## Computed maximum atomic spin moment and density of states near the Fermi level for point defects in crystals that contain nickel

The table lists maximum atomic spin moment and density of states near the Fermi level for 14 point defects in crystals that contain nickel. We compute all values with WC in SIESTA. The structures come from an earlier relaxation with PBEsol, a different method from the one used here.

| crystal | crystal structure | defect | max. spin moment of an atom (μB) | DOS within 0.4 eV of the Fermi level (states/eV per atom) |
|---|---|---|---|---|
| NiAg2O2 | R-3m | 7.14% N | 0.40 | 0.459 |
| Li4NiHg2Sn | R3m | Co-doped, cell of 32 atoms | 1.01 | 0.394 |
| FeNiB2 | Amm2 | 25% Co | 1.24 | 0.446 |
| Al2NiO4 | spinel | Bi-doped, cell of 28 atoms | 1.48 | 0.300 |
| CoNiCu | P3m1 | 25% Li | 1.57 | 1.034 |
| CoNiPt | P4/nmm | 25% Pd | 1.76 | 1.239 |
| Ni2Pd | CdI2 type | 11.1% Co | 1.95 | 1.419 |
| Fe4CoNiPt2 | Amm2 | 25% Ga | 2.54 | 0.962 |
| Fe5Ni3Pt2 | P4/mmm | 20% Ru | 2.74 | 0.944 |
| FeNi6Pt | Fm-3m | Au-doped, cell of 32 atoms | 2.94 | 1.126 |
| FeCoNiPd | Pmmm | 25% Cu | 2.98 | 0.746 |
| MnNiP | P-62m | P vacancy (next to 3 Mn and 6 Ni), cell of 26 atoms | 3.25 | 0.599 |
| MnFe2Ni5Pt4 | P4mm | 20% Au | 3.41 | 0.879 |
| NiCu3 | Cu3Au type | 16.7% Mn | 3.48 | 0.384 |

The maximum atomic spin moment and the density of states near the Fermi level vary here without any clear connection. Mean density of states near the Fermi level: 1.030 states/eV per atom for the 5 crystals that contain platinum, 0.642 states/eV per atom for all others. Ni2Pd with 11.1% Co has the highest density of states near the Fermi level in the table, at 1.419 states/eV per atom, and Bi-doped Al2NiO4 the lowest, at 0.300 states/eV per atom.